Table of work function and surface energy for films that contain palladium

I used Quantum ESPRESSO 7.5 with PBE to calculate the work function and surface energy of 9 films that contain palladium. The table collects the results.

| crystal | crystal structure | film | work function (eV) | surface energy (J/m²) |
|---|---|---|---|---|
| NiPdBi2(11-20) | P-3m1 | 4.3 Å | 3.81 | 0.50 |
| PdPb2(101) | I4/mcm | 6.8 Å | 3.89 | 0.53 |
| BaPd2As2(100) | I4/mmm | 9.0 Å | 3.72 | 0.62 |
| LaPd2Sb2(100) | P4/nmm | 7.0 Å | 4.07 | 0.77 |
| Pd2BC2(110) | I4/mmm | 4.1 Å | 4.86 | 0.89 |
| NiPdGe2(100) | Pmn2_1 | 3.6 Å | 4.80 | 1.01 |
| PdPtSi2(100) | Pmn2_1 | 3.6 Å | 4.93 | 1.14 |
| Pd2SiGe(010) | Pmc2_1 | 12.6 Å | 4.33 | 1.40 |
| HfPdSi(010) | Pnma | 5.8 Å | 4.39 | 2.24 |

Of the crystals listed, HfPdSi(010) has the highest surface energy (2.24 J/m²) and NiPdBi2(11-20) the lowest surface energy (0.50 J/m²). Where the surface energy is higher, the work function tends to be larger too. I note Pd2SiGe(010) and Pd2BC2(110) as one departure from the rule. The surface energy of Pd2SiGe(010) (1.40 J/m²) is higher than that of Pd2BC2(110) (0.89 J/m²), and still its work function, 4.33 eV, is smaller than 4.86 eV. Compared with PdPtSi2(100), HfPdSi(010) is also out of line. Its surface energy is higher (2.24 J/m² against 1.14 J/m²), whereas its work function is smaller (4.39 eV against 4.93 eV). Averaged over the 3 crystals that contain silicon, the surface energy is 1.59 J/m². For the rest it is 0.72 J/m².